The table below lists the product of resistivity and mean free path, electron mean free path at 300 K and Debye temperature of 9 crystals that contain hafnium, all calculated with PBEsol in the unnamed plane-wave code.

| crystal | resistivity × mean free path (×10⁻¹⁶ Ω m²) | electron mean free path at 300 K (nm) | elastic Debye temperature (K) |
|---|---|---|---|
| HfNbGe2 (P4/mmm) | 12.9 | 2.4 | 304 |
| HfV2C3 (P-3m1) | 14.5 | 3.5 | 745 |
| HfMoSi (P3m1) | 13.6 | 4.0 | 278 |
| HfMoCN (P3m1) | 16.1 | 4.6 | 589 |
| HfTaSi (Ima2) | 13.8 | 5.3 | 401 |
| HfMoSi (Ima2) | 29.3 | 6.5 | 425 |
| HfTiSi3Ge (C2) | 12.5 | 11.1 | 512 |
| HfH2 (I4/mmm) | 18.7 | 17.1 | 286 |
| HfC (rock salt) | 26.9 | 24.2 | 549 |

There is no clear pattern linking the product of resistivity and mean free path to the Debye temperature in this table. If we split the table, the 3 crystals that contain carbon average 628 K in Debye temperature, and the remaining ones 368 K.